Density of states near the Fermi level and degree of spin polarisation near the Fermi level of crystals that contain manganese

Below are the density of states near the Fermi level and degree of spin polarisation near the Fermi level of 12 crystals that contain manganese. The calculations used r2SCAN as implemented in VASP. The geometries used here come from earlier relaxations with PBEsol.

| crystal | structure | DOS within 0.2 eV of the Fermi level (states/eV per atom) | degree of spin polarisation (%) |
|---|---|---|---|
| MnB2 | P6/mmm | 0.339 | 3.38 |
| Mn2Au2SbAs | P4mm | 0.375 | 5.41 |
| MnPt | P4/mmm | 0.256 | 7.83 |
| Mn3C4 | Immm | 0.497 | 22.27 |
| Mn4AlInB4 | Cmmm | 0.639 | 26.37 |
| MnZn3 | Cu3Au type | 0.456 | 40.15 |
| MnFeNiPd | P4mm | 0.548 | 53.18 |
| MnCo7 | P4/mmm | 0.668 | 56.51 |
| Mn2CoGe | F-43m | 1.178 | 56.87 |
| Mn2NiCuSb2 | R3m | 0.189 | 67.51 |
| MnCo2Ge | Heusler | 0.302 | 83.02 |
| MnBO3 | R-3c | 0.224 | 100.00 |

The degree of spin polarisation near the Fermi level ranges from 3.38 % for MnB2 to 100.00 % for MnBO3. No clear trend links the density of states near the Fermi level to the degree of spin polarisation near the Fermi level across these crystals. The mean degree of spin polarisation near the Fermi level is 65.47 % among the 3 crystals that contain cobalt and 36.23 % among the rest.

Keep in mind that such calculations do not show whether a crystal can be made. Some of the crystals listed exist only on paper.